**Films with (100) faces that contain oxygen: band gap, electron affinity and ionisation energy**

So what's in the table: 8 films with (100) faces that contain oxygen, with band gap, electron affinity and ionisation energy for each, worked out using PBEsol in Quantum ESPRESSO. All structures had already been relaxed with PBE before these calculations.

| crystal | crystal structure | film | band gap (eV) | electron affinity (eV) | ionisation energy (eV) |
|---|---|---|---|---|---|
| SnO2(100) | rutile | 14.5 Å | 1.13 | 6.84 | 8.0 |
| TiGeO4(100) | Cmmm | 16.2 Å | 1.15 | 6.36 | 7.5 |
| CO2(100) | P4_12_12 | 8.2 Å | 5.00 | 4.33 | 9.3 |
| ZrHfTi2O8(100) | I-4m2 | 3.4 Å | 3.27 | 3.80 | 7.1 |
| SiO2(100) | Pna2_1 | 5.1 Å | 5.46 | 2.93 | 8.4 |
| Al2O3(100) | – | 12 Å, Al at the surface | 4.22 | 2.75 | 7.0 |
| ZrO2(100) | P4_2/nmc | 9.1 Å | 2.90 | 2.22 | 5.1 |
| HfO2(100) | P4_2/nmc | 19.7 Å | 3.85 | 1.94 | 5.8 |

The range of ionisation energy runs from 5.1 eV for ZrO2(100) up to 9.3 eV for CO2(100). In most cases, a crystal with a higher ionisation energy also has a larger electron affinity. One exception is CO2(100) against SnO2(100): CO2(100) has the higher ionisation energy (9.3 eV versus 8.0 eV), but its electron affinity is smaller, 4.33 eV versus 6.84 eV. There's a further exception with TiGeO4(100) and SiO2(100). The ionisation energy of SiO2(100) (8.4 eV) is higher than that of TiGeO4(100) (7.5 eV), and yet the electron affinity of SiO2(100), 2.93 eV, is smaller than that of TiGeO4(100), 6.36 eV.